# Table of mean nearest-neighbour distance and surface energy for films with (10-11) faces

For each of 15 films with (10-11) faces, the table gives the mean nearest-neighbour distance and surface energy as calculated with PBEsol in the unnamed code.

```
crystal             crystal structure    film  mean nearest-neighbour distance (Å)  surface energy (J/m²)
In4Te3(10-11)                    R-3m   7.4 Å                                 2.97                    0.4
CaMg2Sb2(10-11)                 P-3m1  14.2 Å                                 2.87                    0.8
Ag(10-11)                    P6_3/mmc   9.0 Å                                 2.82                    1.1
BaCd2As2(10-11)                 P-3m1  10.4 Å                                 2.77                    0.7
GeBi2Te2Se2(10-11)               R-3m  10.7 Å                                 2.76                    0.3
GeSb2Te2Se2(10-11)               R-3m  11.0 Å                                 2.71                    0.3
Pd4Mo(10-11)                     R-3m   7.1 Å                                 2.66                    2.2
AlAu4(10-11)                     R-3m  10.3 Å                                 2.65                    1.0
CoRh(10-11)                      R-3m   4.5 Å                                 2.43                    2.5
NbCo6Ge6(10-11)                P6/mmm   3.7 Å                                 2.30                    1.8
Zr3O2(10-11)                     R-3c   6.9 Å                                 2.15                    1.9
TiB2(10-11)                    P6/mmm   6.1 Å                                 1.90                    3.5
GeO2(10-11)                    P3_121   3.4 Å                                 1.85                    1.1
VB2(10-11)                     P6/mmm   3.9 Å                                 1.85                    2.8
SiC4(10-11)                      R-3m   7.1 Å                                 1.54                    1.8
```

Where the mean nearest-neighbour distance is larger, the surface energy is mostly lower. An exception to this is Pd4Mo(10-11). Its mean nearest-neighbour distance (2.66 Å) is larger than that of GeO2(10-11) (1.85 Å), yet its surface energy (2.2 J/m²) is higher than the 1.1 J/m² of GeO2(10-11). I found a further exception in CaMg2Sb2(10-11) and GeSb2Te2Se2(10-11). The mean nearest-neighbour distance of CaMg2Sb2(10-11) is larger (2.87 Å versus 2.71 Å for GeSb2Te2Se2(10-11)), but its surface energy is higher than that of GeSb2Te2Se2(10-11) (0.8 J/m² versus 0.3 J/m²). The mean nearest-neighbour distance hardly differs between GeSb2Te2Se2(10-11) (2.71 Å) and Pd4Mo(10-11) (2.66 Å), while the surface energy does: 0.3 J/m² against 2.2 J/m². Averaged over the 3 crystals that contain tellurium, the surface energy is 0.3 J/m². For the rest it is 1.8 J/m².